**Calculated effective electron masses of crystals that contain tellurium**

The data set covers 6 crystals that contain tellurium. Their effective electron masses are computed values, from PBEsol+D3 calculations run in SIESTA 5.4.2. The calculations use structures previously relaxed with a different method, PBEsol. Mean atomic mass depends only on the formula, so it is listed as given rather than computed.

```
crystal	structure	electron mass (mₑ)	mean atomic mass (u)
Cd7HgTe8	Cm	0.05	125.52
MgCdHgTe3	P3m1	0.05	120.02
MgZnHgTe3	Cm	0.08	112.18
MgZn2Cd3Te6	P3m1	0.09	104.82
Mg4TeSeS2	R3m	0.22	45.99
Mg2TeS	R3m	0.22	52.07
```

Taking only the 3 crystals that contain mercury, the mean effective electron mass comes to 0.06 mₑ. The other crystals give a mean of 0.18 mₑ. In most cases, the entries with a larger effective electron mass are those with a lower mean atomic mass.